### Computed density, mean nearest-neighbour distance, band gap and formation energy for a set of crystals that contain lutetium

Below are 10 crystals that contain lutetium with their density, mean nearest-neighbour distance, band gap and formation energy. All values were calculated with r2SCAN using VASP.

| crystal | structure | density (g/cm³) | mean nearest-neighbour distance (Å) | band gap (eV) | formation energy (eV/atom) |
|---|---|---|---|---|---|
| Lu2Y2SO5 | C2 | 6.7 | 2.2298 | 4.15 | −3.527 |
| Lu2MgTiO6 | P4/mmm | 7.8 | 2.0183 | 2.55 | −3.201 |
| Lu2SiGeO7 | Cm | 6.5 | 1.7718 | 4.88 | −3.175 |
| Lu2Y2S3O3 | C2 | 5.6 | 2.2797 | 3.40 | −2.980 |
| Ba2LuRuO6 | Fm-3m | 7.5 | 2.1787 | 0.80 | −2.798 |
| LaLu2ScS6 | Pmn2_1 | 5.3 | 2.6406 | 2.29 | −2.294 |
| LuPb2AsO6 | P4/mmm | 9.3 | 2.1165 | 0.00 | −1.748 |
| LuAuSn | P6_3mc | 12.0 | 2.8326 | 0.00 | −0.821 |
| LaLuB12 | Fm-3m | 5.3 | 1.8354 | 0.00 | −0.485 |
| LuYZn17 | R3m | 7.8 | 2.5890 | 0.00 | −0.258 |

As a rule, a higher formation energy goes with a smaller band gap, though not in every case. Lu2SiGeO7 and Lu2Y2SO5 do not fit. The formation energy is higher for Lu2SiGeO7 (−3.175 eV/atom against −3.527 eV/atom), while the band gap of Lu2SiGeO7 is larger (4.88 eV against 4.15 eV). Averaged over the 6 crystals that contain oxygen, the formation energy is −2.905 eV/atom. For the remaining crystals it is −0.965 eV/atom. Compare Lu2MgTiO6 and Lu2SiGeO7: formation energy −3.201 eV/atom and −3.175 eV/atom, band gap 2.55 eV and 4.88 eV. Similar in one, clearly apart in the other. The highest formation energy in the table belongs to LuYZn17 (−0.258 eV/atom), the lowest to Lu2Y2SO5 (−3.527 eV/atom).